### Calculated transverse speed of sound, density and Young's modulus of crystals of space group R-3

SevenNet-0 calculations performed in SevenNet provide the transverse speed of sound, density and Young's modulus of the 10 crystals of space group R-3 collected here.

```
crystal    transverse speed of sound (km/s)  density (g/cm³)  Young's modulus (GPa)
ScFeO3                                4.001             4.38                 185.04
Na2NbSbO6                             3.831             4.86                 181.55
Ga2O3                                 3.459             5.90                 184.39
MnNiO3                                3.371             5.40                 161.62
SiPbB2O6                              3.165             5.46                 143.49
GePbB2O6                              2.917             5.78                 129.34
SnPbB2O6                              2.614             5.90                 106.61
Sr2TaBiO6                             2.510             7.20                 121.82
Zr3Au4                                1.184            12.56                  50.72
CaMg3Te8                              1.136             4.99                  18.23
```

A higher Young's modulus is, for most entries, accompanied by a higher transverse speed of sound. One exception concerns Ga2O3 and Na2NbSbO6. The Young's modulus is higher for Ga2O3 (184.39 GPa) than for Na2NbSbO6 (181.55 GPa), whereas the transverse speed of sound is lower for Ga2O3 (3.459 km/s) than for Na2NbSbO6 (3.831 km/s). No crystal in the table exceeds the Young's modulus of ScFeO3 (185.04 GPa), and none falls below that of CaMg3Te8 (18.23 GPa).